### Density, minimum direct gap and formation energy of crystals of space group R3m

The table below lists the density, minimum direct gap and formation energy of 12 crystals of space group R3m, as calculated with PBEsol in the unnamed code.

```
crystal	density (g/cm³)	minimum direct gap (eV)	formation energy (eV/atom)
BaTi2PbO6	7.123	2.5	-2.802
Si3GeO8	2.192	4.7	-2.499
ZrTiPb2O6	8.103	2.7	-2.448
Mg5Se2S3	2.604	2.6	-1.331
ScZnAsSe	4.383	1.7	-0.724
Zn3Cd2SeS4	4.750	1.1	-0.698
Zn4PbS5	4.862	1.1	-0.685
Al6GaP7	2.605	2.1	-0.554
PtSn3SeS7	5.138	0.7	-0.442
ZnCd4Te4Se	5.797	0.4	-0.406
Pb4Te3Se	8.213	0.3	-0.396
Zn4PbTe5	5.974	1.2	-0.315
```

The minimum direct gap ranges from 0.3 eV for Pb4Te3Se to 4.7 eV for Si3GeO8. The formation energy and the minimum direct gap move in opposite directions in most cases, though not in every pair of crystals. One departure concerns Zn4PbTe5 and PtSn3SeS7. With a formation energy of -0.315 eV/atom, Zn4PbTe5 exceeds PtSn3SeS7 (-0.442 eV/atom), while its minimum direct gap, at 1.2 eV, is larger than that of PtSn3SeS7, at 0.7 eV. The mean minimum direct gap is 3.3 eV among the 3 crystals that contain oxygen and 1.2 eV among those that do not.